Crystals that contain tin: formation energy, mean nearest-neighbour distance and effective electron mass

Values for formation energy, mean nearest-neighbour distance and effective electron mass of 11 crystals that contain tin come from PBE+D3(BJ) calculations run in VASP. The mean atomic mass needs no calculation, just the formula.

| crystal | formation energy (eV/atom) | mean nearest-neighbour distance (Å) | electron mass (mₑ) | mean atomic mass (u) |
|---|---|---|---|---|
| PtSn3S8 (C2/m) | -0.52 | 2.5023 | 0.55 | 67.3 |
| Sn5Se3S7 (Cm) | -0.48 | 2.6095 | 0.33 | 70.3 |
| ZnSnO2 (P2_1/m) | -1.24 | 2.0568 | 0.39 | 54.0 |
| SnCl4 (P2/c) | -1.02 | 2.4145 | 0.75 | 52.1 |
| Sn3Se5S (P3m1) | -0.39 | 2.7015 | 0.28 | 87.0 |
| GeSn2Pb3P6 (P31m) | 0.12 | 2.4812 | 0.32 | 93.1 |
| Sn3Se4S2 (P3m1) | -0.41 | 2.6721 | 0.30 | 81.8 |
| Sn3Se5S (R3) | -0.39 | 2.6711 | 0.28 | 87.0 |
| ZrSn2Se3S3 (P3m1) | -0.79 | 2.6358 | 0.51 | 73.5 |
| MgCdSnO3 (P4mm) | -1.50 | 2.1257 | 0.39 | 50.6 |
| MoSnTeO8 (P3m1) | -1.37 | 1.8128 | 0.50 | 42.8 |

Where the effective electron mass is larger, the mean atomic mass is mostly lower. Compare PtSn3S8 and MgCdSnO3: the effective electron mass of PtSn3S8 is larger (0.55 mₑ against 0.39 mₑ), while its mean atomic mass is higher (67.3 u against 50.6 u). Split the table: the 5 crystals that contain selenium average 0.34 mₑ in effective electron mass, the others 0.48 mₑ.